## Table of calculated change in volume per atom, distance to the site's neighbours and gap between filled and empty levels for germanium-doped crystals that contain silicon

For 9 germanium-doped crystals that contain silicon, the change in volume per atom, distance to the site's neighbours and gap between filled and empty levels were calculated with PBEsol using VASP 6.6.1. The results are collected in the following table.

```
crystal	crystal structure	defect	change in volume (%)	mean distance to neighbours (Å)	gap between filled and empty levels (eV)
Mg2Si	antifluorite	Ge-doped, cell of 24 atoms	0.16	2.75	0.036
RuSi	P2_13	Ge-doped, cell of 32 atoms	0.60	2.73	0.212
Os2Si3	Pbcn	Ge-doped, cell of 40 atoms	0.38	2.66	0.849
SrSi2	P4_132	Ge-doped, cell of 24 atoms	0.59	2.45	0.000
SiSn	zinc blende	Ge-doped, cell of 32 atoms	-1.45	2.44	0.310
Si	P6_3/mmc	Ge-doped, −1.5% biaxial strain in the (0001) plane, cell of 36 atoms	0.13	2.37	0.291
HfSiO4	I4_1/amd	Ge-doped, cell of 36 atoms	4.14	2.11	1.199
SiN2	Pa-3	Ge-doped, cell of 24 atoms	2.00	1.97	4.204
Hf2SiSnO8	I-4m2	Ge-doped, cell of 48 atoms	-1.62	1.74	3.526
```

A larger distance to the site's neighbours mostly goes together with a smaller gap between filled and empty levels in this table. One departure from the trend concerns Ge-doped RuSi and Ge-doped SrSi2. With a distance to the site's neighbours of 2.73 Å, Ge-doped RuSi lies above Ge-doped SrSi2 at 2.45 Å, but its gap between filled and empty levels, 0.212 eV, is larger than that of Ge-doped SrSi2, 0.000 eV. The tendency likewise fails for Ge-doped Os2Si3 relative to Ge-doped Si. With values of 2.66 Å and 2.37 Å, the distance to the site's neighbours of Ge-doped Os2Si3 is larger, whereas its gap between filled and empty levels (0.849 eV) is larger than that of Ge-doped Si (0.291 eV). Of the crystals in the table, Ge-doped SiN2 has the largest gap between filled and empty levels at 4.204 eV, and Ge-doped SrSi2 the smallest at 0.000 eV.